Here are 11 crystals that contain bromine with their mean nearest-neighbour distance and band gap, calculated with SCAN using GPAW 26.7.0. The mean atomic mass in the table is not a calculated result. It follows directly from the formula.

```
crystal           structure  mean atomic mass (u)  mean nearest-neighbour distance (Å)  band gap (eV)
LiBr              rock salt                  43.4                                2.741          5.874
CsBr              CsCl type                 106.4                                3.726          5.183
KBr               rock salt                  59.5                                3.284          5.070
NaBr              rock salt                  51.4                                2.964          4.989
Cs2IBr               P4/mmm                 118.2                                3.820          4.429
Cs2HBr               P4/mmm                  86.7                                3.507          3.502
CsTlBr2               P-3m1                 124.3                                3.426          3.447
AgBr              rock salt                  93.9                                2.890          1.166
KSr2AsBr2             P-6m2                  74.8                                3.189          0.903
CsGeBr3    cubic perovskite                  89.1                                3.000          0.667
CsScBr2Cl            P4/mmm                  74.6                                2.859          0.000
```

Looking at band gap, LiBr comes out highest at 5.874 eV and CsScBr2Cl lowest at 0.000 eV. Between the mean atomic mass and the band gap there is no clear connection in these results. In the series LiBr 5.874 eV, NaBr 4.989 eV, KBr 5.070 eV, only one element changes, moving down its group, but the band gap does not move in one direction.